**Listing of band gaps for crystals of space group R3m that contain germanium**

Runs with WC in GPAW 26.7.0 give the band gaps of 6 crystals of space group R3m that contain germanium shown below. A prior relaxation with PBEsol supplies the structures used here. The mean atomic mass is not a calculated result. It follows from the formula.

| crystal | mean atomic mass (u) | band gap (eV) |
|---|---|---|
| Zn2CuAuGe2 | 89.42 | 0.0 |
| GeSn3O8 | 46.40 | 1.4 |
| TiGeSn2O8 | 40.49 | 2.3 |
| Si3Ge | 39.22 | 0.4 |
| Ti2GeSnO8 | 34.59 | 3.6 |
| Ti3GeO8 | 28.69 | 3.4 |

At the top in band gap stands Ti2GeSnO8 with 3.6 eV, at the bottom Zn2CuAuGe2 with 0.0 eV. Crystals with a higher mean atomic mass tend to have a smaller band gap. Compare GeSn3O8 with Si3Ge: the mean atomic mass of GeSn3O8 is higher at 46.40 u (against 39.22 u), but its band gap of 1.4 eV is larger than the 0.4 eV of Si3Ge. Of the crystals listed, 3 contain titanium. Their mean band gap is 3.1 eV, that of the others 0.6 eV.